Calculated maximum gap near the Fermi level and maximum atomic spin moment for a set of point defects in crystals that contain arsenic

Tabulated are calculated maximum gap near the Fermi level and maximum atomic spin moment (SCAN, VASP) for 8 point defects in crystals that contain arsenic. All crystal structures had been relaxed with r2SCAN prior to these calculations.

```
crystal   crystal structure                                               defect  max. gap near the Fermi level (eV)  max. spin moment of an atom (μB)
MgSiAs2               I-42d                         As vacancy, cell of 31 atoms                               0.337                              0.11
LiAsF6                  R-3                           Sn-doped, cell of 32 atoms                               6.239                              0.13
Tl3AsSe3                R3m                            I-doped, cell of 28 atoms                               0.610                              0.17
Ga3AsP2                  Cm           Ga vacancy (site 4 of 6), cell of 35 atoms                               1.057                              0.18
KNa2AsO4              I-42m                           Si-doped, cell of 32 atoms                               3.903                              0.21
Al5AsP4                Imm2  Al vacancy (next to 1 As and 3 P), cell of 29 atoms                               0.820                              0.31
Al3As2P                Imm2                           Ti-doped, cell of 30 atoms                               0.818                              0.86
GaAs            zinc blende                           Fe-doped, cell of 32 atoms                               0.303                              3.55
```

No clear trend links the maximum gap near the Fermi level to the maximum atomic spin moment for these crystals. Among these crystals, Fe-doped GaAs shows the largest maximum atomic spin moment and the As vacancy in MgSiAs2 the smallest, with 3.55 μB and 0.11 μB.